# Table of Fermi velocity, density of states near the Fermi level, density and lattice parameter a, crystals of the CsCl type

The table below lists Fermi velocity, density of states near the Fermi level, density and lattice parameter a for 8 crystals of the CsCl type. All values were calculated with PBE in GPAW. Volumes from PBE usually come out slightly above measured values, and densities slightly below.

| crystal | mean Fermi velocity (×10⁵ m/s) | DOS within 0.2 eV of the Fermi level (states/eV per atom) | density (g/cm³) | a (Å) |
|---|---|---|---|---|
| CuSn | 12.19 | 0.402 | 7.93 | 3.3668 |
| PbBi | 11.09 | 0.620 | 10.85 | 3.9940 |
| ZrPt | 5.52 | 1.018 | 12.63 | 3.3512 |
| ZrPd | 4.79 | 1.185 | 8.72 | 3.3510 |
| ZrNi | 4.27 | 1.159 | 7.55 | 3.2066 |
| PtIr | 3.58 | 1.539 | 20.94 | 3.1315 |
| ZrAl | 3.42 | 1.140 | 5.06 | 3.3849 |
| MnMo | 3.31 | 1.500 | 9.39 | 2.9881 |

PbBi has the largest lattice parameter a in the table, at 3.9940 Å. MnMo has the smallest, at 2.9881 Å. Sorting by density of states near the Fermi level roughly reverses the order by lattice parameter a. A higher density of states near the Fermi level mostly means a smaller lattice parameter a. PbBi and CuSn go against this. PbBi has the higher density of states near the Fermi level (0.620 states/eV per atom against 0.402 states/eV per atom), yet its lattice parameter a is larger: 3.9940 Å against 3.3668 Å.